The electron affinity and band gap reported here for 10 films that contain oxygen are calculated values. They were obtained with GPAW, using HSE06@PBE. Structural relaxation was carried out with PBEsol before the calculations reported here.

| crystal | crystal structure | film | electron affinity (eV) | band gap (eV) |
|---|---|---|---|---|
| Na2SO4(001) | Fddd | 6.2 Å | 1.91 | 6.470 |
| Li4SiGeO6(010) | Cm | 9.5 Å | 1.41 | 5.926 |
| BiPO4(001) | Cmcm | 14.4 Å | 3.02 | 5.328 |
| ZrSi3O8(010) | Cmmm | 9.5 Å | 3.50 | 4.487 |
| LiGaO2(001) | P4_12_12 | 8.0 Å | 3.33 | 4.365 |
| Mg2Zn5Cd3O10(11-20) | – | 8 Å, Mg at the surface | 4.33 | 2.662 |
| ZnO(001) | rock salt | 17.1 Å | 3.96 | 2.581 |
| Sr2InPO6(110) | Fm-3m | 10.9 Å | 4.69 | 1.823 |
| Si6As2N4O3(010) | – | 8 Å, As at the surface | 3.67 | 1.676 |
| Zn5Se3O2(110) | – | 10 Å, O at the surface | 4.55 | 1.371 |

Of the crystals listed, Sr2InPO6(110) has the largest electron affinity (4.69 eV) and Li4SiGeO6(010) the smallest electron affinity (1.41 eV). In general, a larger band gap is accompanied by a smaller electron affinity. An exception to this trend is Mg2Zn5Cd3O10(11-20): its band gap is larger than that of Si6As2N4O3(010) (2.662 eV vs 1.676 eV), yet its electron affinity is larger (4.33 eV vs 3.67 eV). The 3 crystals that contain zinc have a mean electron affinity of 4.28 eV, whereas the mean for the remaining crystals is 3.08 eV.